Volume per atom and density, computed for crystals of two elements

This table covers 14 crystals of two elements. Their volume per atom and density were calculated with BLYP+D3(BJ) using the unnamed code. The mean atomic mass is not a calculated result. It follows from the chemical formula.

\begin{tabular}{lrrr}
\hline
crystal & mean atomic mass (u) & volume per atom (Å³) & density (g/cm³) \\
\hline
CuI (P4/nmm) & 95.2 & 24.81 & 6.37 \\
GaAs (zinc blende) & 72.3 & 22.92 & 5.24 \\
SrO (P6\_3/mmc) & 51.8 & 20.19 & 4.26 \\
HfPd (CsCl type) & 142.5 & 17.77 & 13.31 \\
Ag3Au (Cu3Au type) & 130.1 & 17.20 & 12.56 \\
CdF2 (fluorite) & 50.1 & 13.53 & 6.15 \\
SnO2 (Pnnm) & 50.2 & 12.48 & 6.68 \\
Fe2Ge (P6\_3/mmc) & 61.4 & 11.95 & 8.54 \\
HfN (NiAs type) & 96.2 & 11.57 & 13.81 \\
BP (zinc blende) & 20.9 & 11.44 & 3.03 \\
CuO (Cccm) & 39.8 & 10.98 & 6.01 \\
MgO (P6\_3/mmc) & 20.2 & 10.82 & 3.09 \\
Ni2Si (Pnma) & 48.5 & 10.69 & 7.53 \\
TiO2 (P4\_2/mnm) & 26.6 & 10.48 & 4.22 \\
\hline
\end{tabular}

Between TiO2, at 10.48 Å³, and CuI, at 24.81 Å³, lie all other volumes per atom of the table. The volume per atom and the mean atomic mass mostly rise together in this table.

Against the trend, SrO combines a larger volume per atom than HfN (20.19 Å³ versus 11.57 Å³) with a lower mean atomic mass (51.8 u versus 96.2 u). Similar volume per atom does not imply similar mean atomic mass: HfN (11.57 Å³, 96.2 u) and BP (11.44 Å³, 20.9 u) show this.